Using VASP 6.6.1 and PBEsol, we obtained the lattice parameter a and maximum zone-centre phonon frequency without LO shift of 12 crystals with the Heusler structure, listed in the table that follows.

```
crystal,a (Å),"max. phonon at Γ, no LO shift (cm⁻¹)"
HfBe2Co,5.661,541.35
Fe2ReSi,5.713,302.27
AlCu2Ag,5.999,248.74
Ti2NiMo,6.078,269.79
Ta2CoMo,6.240,240.31
TiInRh2,6.253,205.23
MnPt2Sb,6.413,167.43
Cd2AgAu,6.629,133.28
Mg2AuAs,6.639,225.57
CaCdPt2,6.640,235.73
MgSc2Tl,7.056,250.23
LiIn2Bi,7.477,146.97
```

As a rule, though not a strict one, the lattice parameter a decreases as the maximum zone-centre phonon frequency without LO shift increases. One exception is given by MgSc2Tl and TiInRh2: the maximum zone-centre phonon frequency without LO shift is higher for MgSc2Tl (250.23 cm⁻¹) than for TiInRh2 (205.23 cm⁻¹), while the lattice parameter a is larger for MgSc2Tl (7.056 Å) than for TiInRh2 (6.253 Å). At the top end of the maximum zone-centre phonon frequency without LO shift values sits HfBe2Co with 541.35 cm⁻¹. At the bottom end is Cd2AgAu with 133.28 cm⁻¹.